Values of outward shift of the neighbours, maximum shift of a host atom and maximum atomic spin moment for a set of point defects in crystals that contain sodium

For 16 point defects in crystals that contain sodium, I calculated the outward shift of the neighbours, maximum shift of a host atom and maximum atomic spin moment with PBE in VASP, and the results are in the table below.

| crystal | crystal structure | defect | mean outward shift of neighbours (Å) | max. shift of a host atom (Å) | max. spin moment of an atom (μB) |
|---|---|---|---|---|---|
| KNaSb2O6 | R3 | Sb vacancy (site 1 of 2), cell of 29 atoms | 0.232 | 0.7 | 0.73 |
| NaCuO | I4/mmm | Na vacancy, cell of 35 atoms | 0.163 | 0.2 | 0.06 |
| Na5AgF6 | P2/m | Na vacancy (site 3 of 3), cell of 23 atoms | 0.130 | 0.3 | 0.31 |
| NaLiTa2O6 | R3 | Li vacancy, cell of 39 atoms | 0.118 | 0.2 | 0.07 |
| Na2LiF3 | P-3m1 | Na vacancy, cell of 23 atoms | 0.109 | 0.2 | 0.12 |
| NaO | P-62m | Na vacancy (site 1 of 2), cell of 35 atoms | 0.106 | 0.2 | 0.13 |
| NaLiCu2O4 | P-1 | Cu vacancy (site 1 of 2), cell of 23 atoms | 0.087 | 1.1 | 0.45 |
| NaS2 | I-42d | Na vacancy (4-fold site), cell of 23 atoms | 0.073 | 0.3 | 0.08 |
| NaCrN2 | I-42d | Na vacancy, cell of 31 atoms | 0.065 | 0.3 | 0.71 |
| NaBiTeSe | R3m | Bi-on-Te antisite, cell of 28 atoms | 0.038 | 0.2 | 0.20 |
| Na3ICl2 | P-3m1 | Cl vacancy, cell of 23 atoms | 0.031 | 0.0 | 0.01 |
| Na2TaNbO6 | R-3 | Nb vacancy, cell of 39 atoms | 0.024 | 0.4 | 0.49 |
| Na4BrCl3 | Immm | Cl vacancy (site 1 of 2), −0.75% biaxial strain in the (100) plane, cell of 31 atoms | -0.005 | 0.1 | 0.01 |
| Cs2Na2TeS | P4mm | Cs vacancy (14-fold site), cell of 23 atoms | -0.048 | 0.2 | 0.10 |
| Na2MnZnSb2 | P-4m2 | Zn vacancy, cell of 23 atoms | -0.056 | 0.3 | 3.70 |
| NaTiSi2O6 | C2/c | O vacancy (site 2 of 3), cell of 39 atoms | -0.213 | 0.2 | 0.91 |

On the whole, the maximum shift of a host atom rises with the maximum atomic spin moment in this table. Compare the O vacancy in NaTiSi2O6 with the Na vacancy in NaS2. The maximum atomic spin moment of the O vacancy in NaTiSi2O6 is larger (0.91 μB against 0.08 μB), and still its maximum shift of a host atom of 0.2 Å is smaller than that of the Na vacancy in NaS2, which is 0.3 Å.